## Calculated density of states near the Fermi level and formation energy of crystals of space group Imm2 that contain sulfur

For 13 crystals of space group Imm2 that contain sulfur, the density of states near the Fermi level and formation energy below were computed with PBE using VASP.

```
crystal     DOS within 0.2 eV of the Fermi level (states/eV per atom)  formation energy (eV/atom)
TiTaS2                                                           0.57                       -1.12
Hg3TeSeS                                                         0.47                       -0.15
SnBi2Se2S                                                        0.47                       -0.22
Sr2RhS2O2                                                        0.45                       -1.47
Sr2RuS2O2                                                        0.45                       -1.54
NaGaCuS3                                                         0.44                       -0.29
NaInCuS3                                                         0.42                       -0.37
Sr2TaS2O2                                                        0.40                       -2.14
KInCuS3                                                          0.38                       -0.36
NaAlCuS3                                                         0.30                       -0.46
PtGe3Se2S2                                                       0.29                       -0.12
In2GeTe2S2                                                       0.28                       -0.18
Zn5Se2S3                                                         0.11                       -0.50
```

Sorting by formation energy gives no clear order in density of states near the Fermi level. The density of states near the Fermi level is highest for TiTaS2, at 0.57 states/eV per atom, and lowest for Zn5Se2S3, at 0.11 states/eV per atom.